Calculated lattice parameter a and elastic constant C33 for crystals of space group R3c

Here we turn to 6 crystals of space group R3c. Their lattice parameter a and elastic constant C33, as calculated with SevenNet-0+D3(BJ) in SevenNet, are listed in the table that follows.

| crystal | a (Å) | C33 (GPa) |
|---|---|---|
| ScAlO3 | 5.0773 | 250.7 |
| AlInO3 | 5.1720 | 222.2 |
| HfCdO3 | 5.5659 | 207.2 |
| NaVS3 | 6.4219 | 60.7 |
| NaTaS3 | 6.5608 | 60.7 |
| NaNbS3 | 6.5838 | 62.8 |

Consider NaVS3 60.7 GPa, NaNbS3 62.8 GPa, NaTaS3 60.7 GPa. Here one element moves down its group of the periodic table, and the elastic constant C33 goes up at some steps and down at others. In most cases, a crystal with a larger lattice parameter a has a lower elastic constant C33, though this should be read as a tendency rather than a strict rule. NaNbS3 is one case that doesn't fit. Its lattice parameter a of 6.5838 Å is larger than the 6.4219 Å of NaVS3. Its elastic constant C33 of 62.8 GPa is higher than the 60.7 GPa of NaVS3. The 3 crystals that contain sulfur have a mean elastic constant C33 of 61.4 GPa, while the remaining ones average 226.7 GPa.